## Calculated maximum atomic spin moment and gap between filled and empty levels of point defects in crystals that contain nitrogen

What follows is a table of 9 point defects in crystals that contain nitrogen together with their maximum atomic spin moment and gap between filled and empty levels, each value calculated with PBEsol in ABINIT 10.8.3.

```
crystal,crystal structure,defect,max. spin moment of an atom (μB),gap between filled and empty levels (eV)
Al2Ga3InN6,P3m1,"N vacancy (site 4 of 6), cell of 35 atoms",0.041,0.00
ZrHfN2F2,P-4m2,"F vacancy, cell of 23 atoms",0.070,0.29
Si3Ge3N8,P3,"N vacancy (site 3 of 8), cell of 27 atoms",0.111,0.00
Si5GeN8,Pm,"S-doped, cell of 28 atoms",0.123,0.00
TiNF,I4_1md,"In-doped, cell of 30 atoms",0.162,0.00
Si3N4,P31c,"Sb-doped, cell of 28 atoms",0.240,0.07
AlN,wurtzite,"Al vacancy, cell of 35 atoms",0.299,0.35
Al3InN4,P-43m,"In vacancy, cell of 31 atoms",0.312,0.64
Ge3Sn3N8,R3,"C-doped, cell of 28 atoms",0.519,0.42
```

- The two properties tend to move together: where the gap between filled and empty levels is larger, the maximum atomic spin moment is usually larger too.
- The comparison between the F vacancy in ZrHfN2F2 and In-doped TiNF departs from this pattern, since the F vacancy in ZrHfN2F2 has the larger gap between filled and empty levels, 0.29 eV against 0.00 eV, while its maximum atomic spin moment is smaller, 0.070 μB against 0.162 μB.
- The 3 crystals that contain silicon have a mean gap between filled and empty levels of 0.02 eV, while the remaining crystals average 0.28 eV.